### Change in volume per atom, distance to the site's neighbours and maximum gap near the Fermi level calculated for point defects in crystals that contain indium

The table below lists the change in volume per atom, distance to the site's neighbours and maximum gap near the Fermi level of 13 point defects in crystals that contain indium. All values were calculated with PBE in VASP.

```
crystal      crystal structure                      defect  change in volume (%)  mean distance to neighbours (Å)  max. gap near the Fermi level (eV)
Sc2InN3                  P-3m1   S-doped, cell of 24 atoms                   4.4                             2.48                               0.874
AlInAsP                   P3m1  Sn-doped, cell of 36 atoms                   1.5                             2.68                               0.629
GaInO3                      Cm  Hg-doped, cell of 30 atoms                   2.5                             2.22                               0.677
Al3InN4                  P-43m  Sn-doped, cell of 32 atoms                   1.0                             2.11                               2.111
Ga4In3As2P5                 Cm                    16.7% Sn                   1.2                             2.63                               0.325
Ga3InO6                     Cm                    11.1% Pb                   4.7                             2.19                               1.116
InAlN2                    P3m1                     6.25% C                   1.0                             2.02                               0.420
Al4GaInN6                   Cm                     16.7% S                  11.7                             2.37                               1.098
InGaZnO4                   R3m  Sn-doped, cell of 28 atoms                   3.7                             2.06                               0.708
AlInP2                   P-4m2  Si-doped, cell of 32 atoms                  -0.2                             2.33                               1.385
AlInS3                     R32  Ge-doped, cell of 30 atoms                  -0.8                             2.59                               0.580
Y2Sc3In2N7                Imm2  Pb-doped, cell of 28 atoms                   2.0                             2.50                               0.439
AlGaIn2O6                   R3  Mg-doped, cell of 40 atoms                   1.4                             2.11                               1.908
```

The largest change in volume per atom in the table is found for Al4GaInN6 with 16.7% S (11.7 %), and the smallest change in volume per atom for Ge-doped AlInS3 (-0.8 %). No clear relation between maximum gap near the Fermi level and change in volume per atom can be seen in this table.